Effective electron mass, effective hole mass, minimum direct gap and formation energy of crystals of four elements

Listed below are the effective electron mass, effective hole mass, minimum direct gap and formation energy of 7 crystals of four elements, as calculated with r2SCAN in VASP.

```
crystal     structure  electron mass (mₑ)  hole mass (mₑ)  minimum direct gap (eV)  formation energy (eV/atom)
Cd5HgSe2S4       P3m1                0.11           0.299                      0.8                     -0.6780
CuAgSb2Se4     Pmn2_1                0.27           0.771                      0.8                     -0.2331
CaZn2CdO4        P3m1                0.28           1.673                      1.2                     -1.8160
AlGa2In3P6         Pm                0.13           0.255                      1.6                     -0.4647
Al2InAsP2        P3m1                0.34           0.292                      2.2                     -0.5637
SiGeSn2O8        Imm2                0.27           1.393                      2.5                     -2.0478
Ba3CaNb2O9   P6_3/mmc                1.08           2.698                      3.7                     -3.2724
```

The formation energy and the effective hole mass tend to move in opposite directions: where the formation energy is higher, the effective hole mass is usually smaller. This does not hold for CuAgSb2Se4 and Al2InAsP2. The formation energy of CuAgSb2Se4 is higher (-0.2331 eV/atom against -0.5637 eV/atom), but its effective hole mass of 0.771 mₑ is larger than the 0.292 mₑ of Al2InAsP2. If you take only the 3 crystals that contain oxygen, the mean formation energy is -2.3787 eV/atom, compared with -0.4849 eV/atom for the rest.

These calculations say nothing about whether every crystal here can be made, and some are known only on paper.